Films with (100) faces that contain nitrogen: calculated density of states near the Fermi level and work function

This table collects our r2SCAN results for the density of states near the Fermi level and work function of 8 films with (100) faces that contain nitrogen. We run all calculations in the unnamed code. We relax the crystal structures with PBEsol before these calculations.

| crystal | crystal structure | film | DOS within 0.2 eV of the Fermi level (states/eV per atom) | work function (eV) |
|---|---|---|---|---|
| Cs2NF(100) | Imm2 | 5.6 Å | 1.166 | 1.344 |
| ZrHfN(100) | Pmn2_1 | 8.1 Å | 0.709 | 3.172 |
| Ti5NbN6(100) | C2/m | 13.5 Å | 0.382 | 3.181 |
| Nb2AlN3(100) | C2/m | 14.0 Å | 0.314 | 3.558 |
| ZrHfTi2N2(100) | Cmmm | 10.4 Å | 0.570 | 3.633 |
| Th2CoN3(100) | Immm | 5.3 Å | 0.581 | 3.692 |
| ZrTi4N5(100) | C2/m | 4.4 Å | 0.346 | 4.091 |
| AlB2PN2(100) | Imm2 | 6.4 Å | 0.076 | 4.242 |

As a tendency, the table pairs a higher density of states near the Fermi level with a smaller work function. Th2CoN3(100) and Ti5NbN6(100) go against this tendency. The density of states near the Fermi level of Th2CoN3(100) is higher (0.581 states/eV per atom against 0.382 states/eV per atom), yet its work function is larger (3.692 eV against 3.181 eV). The work function ranges from 1.344 eV for Cs2NF(100) to 4.242 eV for AlB2PN2(100).